Calculated bulk modulus and volume per atom of crystals that contain tin

Runs with PBE in VASP 6.6.1 give the bulk modulus and volume per atom of 8 crystals that contain tin shown below. The mean atomic mass is not a calculated result. It follows from the formula.

| crystal | structure | mean atomic mass (u) | bulk modulus (GPa) | volume per atom (Å³) |
|---|---|---|---|---|
| Si3SnC4 | P3m1 | 31 | 182 | 11.890 |
| Si4GeSn3 | Pm-3m | 68 | 70 | 21.552 |
| Sn4As3P | Pm-3m | 91 | 66 | 23.882 |
| Li2SnF6 | P-31m | 27 | 57 | 11.285 |
| SnPbSe2 | P4/mmm | 121 | 48 | 28.850 |
| SiSn2 | P3m1 | 89 | 47 | 30.661 |
| SnPb3Se4 | P4/mmm | 132 | 46 | 29.484 |
| SnPb2SeS2 | P3m1 | 113 | 41 | 27.357 |

Of all entries, Li2SnF6 shows the smallest volume per atom, 11.285 Å³, and SiSn2 the largest volume per atom, 30.661 Å³. As a rule, where the volume per atom is larger, the mean atomic mass is higher too. Compare SiSn2 with SnPbSe2: the volume per atom of SiSn2 is larger at 30.661 Å³ (against 28.850 Å³), but its mean atomic mass of 89 u is lower than the 121 u of SnPbSe2. Of the crystals listed, 3 contain lead. Their mean volume per atom is 28.564 Å³, that of the others 19.854 Å³.